Table of change in volume per atom and maximum gap near the Fermi level for point defects in crystals that contain silicon

We calculate the change in volume per atom and maximum gap near the Fermi level of 13 point defects in crystals that contain silicon. We use r2SCAN and run the calculations in the unnamed plane-wave code. The table below shows the results.

```
crystal    crystal structure                      defect  change in volume (%)  max. gap near the Fermi level (eV)
Si3N4                   P31c  Sn-doped, cell of 28 atoms                 4.330                                4.35
Si                   diamond  Pb-doped, cell of 54 atoms                 1.365                                0.68
Si3SnO8                 Immm  Ag-doped, cell of 48 atoms                 2.970                                3.31
CdSiP2                 I-42d                       25% B                -5.149                                1.40
In2Si2O7                C2/m  Ge-doped, cell of 44 atoms                 3.905                                1.51
BaSi2                   Pnma  Au-doped, cell of 48 atoms                 0.154                                0.38
SiC                     R-3m                    7.14% Ga                 0.891                                0.45
Si4Ge5Sn               I-4m2  Ga-doped, cell of 30 atoms                 0.458                                0.31
SiO2                  rutile                      25% Na                22.341                                4.17
Ca3SiO5                  R3m   N-doped, cell of 27 atoms                 0.840                                3.76
BaCuSi2P3             P2_1/m  Ni-doped, cell of 42 atoms                -1.277                                0.63
SiN2                    Pa-3  Sn-doped, cell of 48 atoms                 2.950                                5.26
Si5GeN8                  I-4                      20% Al                 3.102                                3.53
```

As a rule, a larger maximum gap near the Fermi level comes with a larger change in volume per atom. The rule is a tendency, not a law. SiC with 7.14% Ga has a maximum gap near the Fermi level of 0.45 eV and a change in volume per atom of 0.891 %. CdSiP2 with 25% B has a larger maximum gap near the Fermi level, 1.40 eV. Its change in volume per atom, -5.149 %, is nonetheless smaller. This pair goes against the trend. Sn-doped SiN2 has the largest maximum gap near the Fermi level in the table, at 5.26 eV. Ga-doped Si4Ge5Sn has the smallest, at 0.31 eV.